## Summary of Fermi velocity and density of states near the Fermi level in crystals of space group Fm-3m

Using FLEUR with PBEsol, we computed the Fermi velocity and density of states near the Fermi level of 18 crystals of space group Fm-3m. The table summarizes the results. Geometries were relaxed with r2SCAN before the runs reported here.

| crystal | mean Fermi velocity (×10⁵ m/s) | DOS within 0.2 eV of the Fermi level (states/eV per atom) |
|---|---|---|
| Au3Si | 11.597 | 0.184 |
| Au3Sn | 11.438 | 0.200 |
| AlCu3 | 11.716 | 0.268 |
| Au3Pb | 9.974 | 0.272 |
| InAu3 | 13.057 | 0.294 |
| YCd3 | 8.207 | 0.335 |
| VW3 | 7.284 | 0.426 |
| YMg3 | 6.200 | 0.475 |
| TaMo3 | 6.878 | 0.493 |
| NbMo3 | 6.777 | 0.531 |
| VMo3 | 6.267 | 0.534 |
| LaMg3 | 5.264 | 0.538 |
| CaMg3 | 6.375 | 0.599 |
| Ca3In | 4.123 | 0.704 |
| TiCu3 | 3.333 | 0.742 |
| TiMo3 | 5.585 | 0.803 |
| Ta3W | 6.259 | 1.042 |
| V3W | 4.335 | 1.391 |

On the whole, entries whose Fermi velocity is higher show a lower density of states near the Fermi level. Compare InAu3 and Au3Sn: InAu3 has the higher Fermi velocity, 13.057 ×10⁵ m/s against 11.438 ×10⁵ m/s, yet its density of states near the Fermi level of 0.294 states/eV per atom is higher than the 0.200 states/eV per atom found for Au3Sn. A further case is CaMg3 against YMg3. With 6.375 ×10⁵ m/s, CaMg3 has the higher Fermi velocity (against 6.200 ×10⁵ m/s), but its density of states near the Fermi level is higher, at 0.599 states/eV per atom compared with 0.475 states/eV per atom. The highest density of states near the Fermi level in the table belongs to V3W (1.391 states/eV per atom), the lowest to Au3Si (0.184 states/eV per atom).